## Calculated formation energy, volume per atom and density of states near the Fermi level of crystals that contain platinum

Calculations with PBEsol in VASP were performed for 15 crystals that contain platinum, and the resulting formation energy, volume per atom and density of states near the Fermi level are collected in the table below.

```json
[
  {"crystal": "HgPt6Sn", "structure": "R-3m", "formation energy (eV/atom)": -0.089, "volume per atom (Å³)": 16.279, "DOS within 0.2 eV of the Fermi level (states/eV per atom)": 0.524},
  {"crystal": "FePt3", "structure": "Cmmm", "formation energy (eV/atom)": -0.131, "volume per atom (Å³)": 14.345, "DOS within 0.2 eV of the Fermi level (states/eV per atom)": 1.000},
  {"crystal": "Co3PtSi4", "structure": "Amm2", "formation energy (eV/atom)": -0.546, "volume per atom (Å³)": 11.755, "DOS within 0.2 eV of the Fermi level (states/eV per atom)": 0.598},
  {"crystal": "YCdPt", "structure": "I4mm", "formation energy (eV/atom)": -0.744, "volume per atom (Å³)": 20.413, "DOS within 0.2 eV of the Fermi level (states/eV per atom)": 0.380},
  {"crystal": "PdPtSbAs", "structure": "P3m1", "formation energy (eV/atom)": -0.355, "volume per atom (Å³)": 18.914, "DOS within 0.2 eV of the Fermi level (states/eV per atom)": 0.531},
  {"crystal": "Co2NiPt", "structure": "P4/mmm", "formation energy (eV/atom)": -0.057, "volume per atom (Å³)": 11.705, "DOS within 0.2 eV of the Fermi level (states/eV per atom)": 1.043},
  {"crystal": "Fe2Ni2PdPt3", "structure": "Pmm2", "formation energy (eV/atom)": -0.142, "volume per atom (Å³)": 13.110, "DOS within 0.2 eV of the Fermi level (states/eV per atom)": 0.919},
  {"crystal": "ZrAl2Pt", "structure": "Pmma", "formation energy (eV/atom)": -0.760, "volume per atom (Å³)": 16.417, "DOS within 0.2 eV of the Fermi level (states/eV per atom)": 0.507},
  {"crystal": "PtSi", "structure": "NiAs type", "formation energy (eV/atom)": -0.633, "volume per atom (Å³)": 15.668, "DOS within 0.2 eV of the Fermi level (states/eV per atom)": 0.346},
  {"crystal": "Cu3Pt2", "structure": "R-3m", "formation energy (eV/atom)": -0.047, "volume per atom (Å³)": 13.093, "DOS within 0.2 eV of the Fermi level (states/eV per atom)": 0.457},
  {"crystal": "ZnPtAs2", "structure": "R3m", "formation energy (eV/atom)": 0.018, "volume per atom (Å³)": 21.563, "DOS within 0.2 eV of the Fermi level (states/eV per atom)": 0.493},
  {"crystal": "ZnAgPt6", "structure": "P4/mmm", "formation energy (eV/atom)": -0.149, "volume per atom (Å³)": 14.908, "DOS within 0.2 eV of the Fermi level (states/eV per atom)": 0.775},
  {"crystal": "Pt3Ge2", "structure": "Cmcm", "formation energy (eV/atom)": -0.449, "volume per atom (Å³)": 15.982, "DOS within 0.2 eV of the Fermi level (states/eV per atom)": 0.405},
  {"crystal": "Ti2Al5Pt", "structure": "P2", "formation energy (eV/atom)": -0.405, "volume per atom (Å³)": 15.523, "DOS within 0.2 eV of the Fermi level (states/eV per atom)": 0.567},
  {"crystal": "Ni2PdPt", "structure": "P2/m", "formation energy (eV/atom)": 0.004, "volume per atom (Å³)": 12.841, "DOS within 0.2 eV of the Fermi level (states/eV per atom)": 1.550}
]
```

As a rule, the crystals with the higher density of states near the Fermi level are those with the smaller volume per atom. PdPtSbAs and PtSi run against this tendency. Although PdPtSbAs has the higher density of states near the Fermi level (0.531 states/eV per atom, compared with 0.346 states/eV per atom for PtSi), its volume per atom of 18.914 Å³ is larger than the 15.668 Å³ of PtSi. In this set, the density of states near the Fermi level is highest for Ni2PdPt and lowest for PtSi, with values of 1.550 states/eV per atom and 0.346 states/eV per atom.